Calculated band gap and formation energy of crystals that contain yttrium

The table below gives the band gap and formation energy of 15 crystals that contain yttrium, as calculated with r2SCAN in VASP. The mean atomic mass is not a result of the calculations but follows directly from the formula.

```
crystal      structure  band gap (eV)  formation energy (eV/atom)  mean atomic mass (u)
YScAl2N4        P4/mmm           0.87                     -1.4180                 30.48
YSc2AlN4          Cmmm           0.58                     -1.8398                 32.73
YSc5N6            Cmmm           0.35                     -2.1383                 33.14
YScO3             R-3c           4.40                     -3.8046                 36.37
KYZr2O6         P4/mmm           3.26                     -3.4152                 40.64
YOF             P4/nmm           5.56                     -4.2452                 41.30
Y3NbO7            Cmmm           3.17                     -3.6566                 42.87
YSc2InN4            Cm           1.37                     -1.5561                 43.71
KYS2              R-3m           2.76                     -2.2045                 48.03
La3Y3Nb2O14         Pm           3.40                     -3.6889                 49.69
CsYBr2Cl2          R3m           4.55                     -2.3075                 75.42
YNbV5Sn6          Cmm2           0.00                     -0.2656                 88.37
Y3ZnAg2          P-3m1           0.00                     -0.3693                 91.31
LaYRh2As2         Pmm2           0.00                     -1.2584                 97.25
YHf2Nb            Pmm2           0.00                      0.2081                134.70
```

A tendency can be seen for the band gap to be smaller where the formation energy is higher. This does not hold for YScAl2N4 and YSc5N6. The formation energy of YScAl2N4 is higher (-1.4180 eV/atom against -2.1383 eV/atom), but its band gap is larger, at 0.87 eV against 0.35 eV. For the 5 crystals that contain oxygen, the mean band gap is 3.96 eV. For the remaining ones, it is 1.05 eV.